The table lists density of states near the Fermi level and defect formation energy for 10 point defects in crystals that contain niobium, calculated with r2SCAN in VASP 6.6.1.

| crystal | crystal structure | defect | DOS within 0.4 eV of the Fermi level (states/eV per atom) | defect formation energy (eV) |
|---|---|---|---|---|
| Ti2NbWO8 | Cm | F interstitial, cell of 37 atoms | 0.108 | -1.74 |
| HfTaNbC3 | P3m1 | Hf-on-Nb antisite, cell of 24 atoms | 0.262 | -1.02 |
| Ta3Nb2CN4 | P3m1 | N-on-C antisite, cell of 40 atoms | 0.264 | -2.12 |
| Zr3TiNb2N6 | Cm | Zr vacancy (site 3 of 3), cell of 23 atoms | 0.285 | 2.11 |
| Ta3NbC4 | Cmmm | Nb-on-Ta antisite (site 1 of 2), cell of 32 atoms | 0.316 | 0.01 |
| TiNbAl12W2 | Pmmm | W-on-Al antisite (site 1 of 6), cell of 32 atoms | 0.316 | 1.24 |
| HfNbAlC | P-3m1 | Hf-on-Nb antisite, cell of 32 atoms | 0.327 | -0.47 |
| Nb2AsC | P6_3/mmc | H interstitial, cell of 33 atoms | 0.334 | 1.44 |
| Nb3AlC2 | P6_3/mmc | Al vacancy, cell of 47 atoms | 0.338 | 3.25 |
| Ti3NbO8 | Pmm2 | O vacancy (site 6 of 6), cell of 23 atoms | 0.467 | 5.65 |

Where the density of states near the Fermi level is higher, the defect formation energy is higher in most cases. Not every pair follows this. For the Hf-on-Nb antisite in HfNbAlC the density of states near the Fermi level is 0.327 states/eV per atom, for the Zr vacancy in Zr3TiNb2N6 it is 0.285 states/eV per atom, yet the defect formation energy of the Hf-on-Nb antisite in HfNbAlC, at -0.47 eV, is lower than the 2.11 eV of the Zr vacancy in Zr3TiNb2N6. The defect formation energy is highest for the O vacancy in Ti3NbO8 and lowest for the N-on-C antisite in Ta3Nb2CN4, at 5.65 eV and -2.12 eV. Mean defect formation energy: -1.04 eV for the 3 crystals that contain tantalum, 1.64 eV for the rest.

For each defect: neutral charge, atoms added or removed via the pure elements.